The table below lists the Fermi velocity, minimum optical phonon frequency, volume per atom and density of states near the Fermi level of 11 crystals of three elements, all calculated with PBEsol in the unnamed plane-wave code.

| crystal | structure | mean Fermi velocity (×10⁵ m/s) | min. optical phonon at Γ (cm⁻¹) | volume per atom (Å³) | DOS within 0.2 eV of the Fermi level (states/eV per atom) |
|---|---|---|---|---|---|
| ZrTiNi2 | Heusler | 3.1 | 43.4 | 14.543 | 1.30 |
| HfNbGe2 | P4/mmm | 4.0 | 66.9 | 18.409 | 0.60 |
| Cu2SeS | P-6m2 | 4.8 | 88.4 | 15.258 | 0.67 |
| ZrCuN2 | P3m1 | 2.5 | 96.8 | 11.673 | 0.93 |
| Cu2AgSn | F-43m | 11.9 | 102.5 | 15.513 | 0.22 |
| VWC2 | P-4m2 | 3.8 | 127.6 | 11.915 | 0.61 |
| TaNb2Re | P2/m | 5.8 | 136.4 | 16.587 | 0.67 |
| TiTaMo | I4mm | 3.2 | 138.2 | 16.289 | 1.40 |
| HfNbSi | P3m1 | 4.5 | 142.9 | 18.509 | 0.62 |
| Fe2RuSn | F-43m | 3.1 | 179.5 | 13.845 | 0.64 |
| AlWN2 | P-3m1 | 7.4 | 216.2 | 9.162 | 0.23 |

In this table the minimum optical phonon frequency and the density of states near the Fermi level do not seem to be related in any clear way. Compare TaNb2Re and TiTaMo. Their minimum optical phonon frequencies are close, 136.4 cm⁻¹ and 138.2 cm⁻¹, while their densities of states near the Fermi level are clearly apart, 0.67 states/eV per atom and 1.40 states/eV per atom. The minimum optical phonon frequency ranges from 43.4 cm⁻¹ for ZrTiNi2 up to 216.2 cm⁻¹ for AlWN2.